Sulfur-doped crystals: calculated change in volume per atom and distance to the site's neighbours

Listed below are 18 sulfur-doped crystals together with their change in volume per atom and distance to the site's neighbours. These values were obtained from calculations with PET-OMat-S performed in UPET.

```
crystal   crystal structure                                                               defect  change in volume (%)  mean distance to neighbours (Å)
SiGe                   P3m1                                            S-doped, cell of 36 atoms                 0.026                           2.4692
Na3ICl2               P-3m1  S-doped, +2.4% biaxial strain in the (0001) plane, cell of 24 atoms                -0.260                           2.9735
LaSe              rock salt                                            S-doped, cell of 32 atoms                -0.652                           2.9634
Al7As5P2                R3m                                            S-doped, cell of 42 atoms                -0.606                           2.4726
NaCl              rock salt                                            S-doped, cell of 54 atoms                 1.727                           2.7002
SrZnPF               P4/nmm                                            S-doped, cell of 32 atoms                 0.344                           2.6311
CdSe               wurtzite                                            S-doped, cell of 36 atoms                -0.704                           2.5968
In5Sb2P3               Imm2                                            S-doped, cell of 30 atoms                 0.672                           2.7142
PdTe2             CdI2 type                                            S-doped, cell of 54 atoms                -0.691                           2.5135
GaAgSe2               I-42d                                            S-doped, cell of 40 atoms                -0.790                           2.4539
CaF2               fluorite                                            S-doped, cell of 24 atoms                 6.651                           2.6036
Sr5TeSe4               I4/m                                            S-doped, cell of 40 atoms                -0.522                           3.1200
ZnSiN2                 P3m1                                            S-doped, cell of 36 atoms                 3.280                           2.0792
KNa3I4                Pm-3m                                            S-doped, cell of 32 atoms                -2.275                           2.8011
Si3N4                P6_3/m                                            S-doped, cell of 42 atoms                 2.871                           2.1192
BeSiAs2               I-42d                                            S-doped, cell of 32 atoms                -0.767                           2.3094
LiCl                   Immm   S-doped, +1.6% biaxial strain in the (110) plane, cell of 32 atoms                 1.800                           2.4391
Al5As2P3                R3m                                            S-doped, cell of 40 atoms                -0.786                           2.4701
```

No clear relation between the change in volume per atom and the distance to the site's neighbours was evident in this table. The change in volume per atom ranged from -2.275 % for S-doped KNa3I4 to 6.651 % for S-doped CaF2.